The table lists the minimum direct gaps of 12 crystals that contain indium, calculated with r2SCAN in VASP. These calculations use structures that had already been relaxed with PBE. Unlike the other columns, the mean atomic mass comes from the formula alone and was not calculated.

```
crystal       structure  minimum direct gap (eV)  mean atomic mass (u)
NbInO4             Cmmm                     2.43                  45.3
Sc4InN5            R-3m                     1.83                  36.5
CsTi2InO6        P4/mmm                     1.73                  43.9
ScAl2InN4          Pmm2                     1.62                  33.7
GaInCu2O4         P-3m1                     1.28                  47.0
Hf2Ga2InN5         R-3m                     1.24                  68.1
InBN2               R3m                     1.06                  38.4
ScInN2           P4/nmm                     1.03                  46.9
Al2In2SbAs2P         Pm                     0.73                  73.3
Ga2In3AsP4          R3m                     0.73                  68.3
AlIn4As4P           R3m                     0.39                  81.7
Ga2In2SbAs2P         C2                     0.23                  84.0
```

Crystals with a higher mean atomic mass tend to have a smaller minimum direct gap, though not without exception. The trend does not hold for NbInO4 and ScAl2InN4. Although NbInO4 has the higher mean atomic mass, 45.3 u compared with 33.7 u, its minimum direct gap of 2.43 eV is larger than that of ScAl2InN4, 1.62 eV. Of the crystals in the table, NbInO4 has the largest minimum direct gap (2.43 eV) and Ga2In2SbAs2P has the smallest minimum direct gap (0.23 eV).